Using CP2K with LDA, the density and volume per atom were calculated for 11 crystals of space group Cmce, and the results are gathered in the table. One should expect LDA to give slightly too small volumes, and correspondingly slightly too high densities.

| crystal | density (g/cm³) | volume per atom (Å³) |
|---|---|---|
| Bi | 11.37 | 30.5 |
| La2Ni3 | 8.42 | 17.9 |
| CoGe2 | 8.27 | 13.7 |
| In | 6.96 | 27.4 |
| SnO | 6.64 | 16.8 |
| ZrTe2 | 6.47 | 29.6 |
| Ga | 6.24 | 18.5 |
| InCu3O2 | 6.20 | 15.1 |
| As | 5.91 | 21.0 |
| LaSO | 5.55 | 18.6 |
| P | 2.91 | 17.7 |

No obvious connection between the volume per atom and the density emerges from these values. A useful relation throughout is that density equals mean atomic mass over volume per atom. Taking the mass in u and the volume in Å³, a factor of 1.6605 converts the result to g/cm³.